For 9 aluminium-doped crystals we computed the change in volume per atom and substitution energy with PET-OMat-S in UPET, and the results are collected in the table.

| crystal | crystal structure | defect | change in volume (%) | substitution energy (eV) |
|---|---|---|---|---|
| LaB6 | Pm-3m | Al-doped, cell of 28 atoms | 5.629 | 3.5 |
| NaH | rock salt | Al-doped, cell of 32 atoms | 3.789 | 2.2 |
| Zr2Si | I4/mcm | Al-doped, cell of 24 atoms | 0.884 | 1.3 |
| Zr2SiSnO8 | I-4m2 | Al-doped, cell of 48 atoms | 0.755 | 1.6 |
| NiSi2 | fluorite | Al-doped, cell of 24 atoms | 0.256 | -0.7 |
| GaP | I-4m2 | Al-doped, +2.4% biaxial strain in the (001) plane, cell of 32 atoms | -0.003 | -0.4 |
| TiPt3 | Cu3Au type | Al-doped, cell of 32 atoms | -0.008 | -0.1 |
| Zn3Cd2O5 | R3m | Al-doped, cell of 30 atoms | -0.821 | -3.1 |
| Mg2CdSnSe4 | P4/mmm | Al-doped, cell of 32 atoms | -0.839 | -0.1 |

Al-doped LaB6 has the highest substitution energy in the table, at 3.5 eV, and Al-doped Zn3Cd2O5 has the lowest substitution energy, at -3.1 eV. Most crystals with a higher substitution energy also show a larger change in volume per atom, but this holds as a tendency rather than a rule. Compare Al-doped Mg2CdSnSe4 with Al-doped NiSi2. Although Al-doped Mg2CdSnSe4 has a higher substitution energy (-0.1 eV versus -0.7 eV), its change in volume per atom is smaller (-0.839 % versus 0.256 %).

The defects are neutral, and their energies refer to atoms exchanged with the pure elements.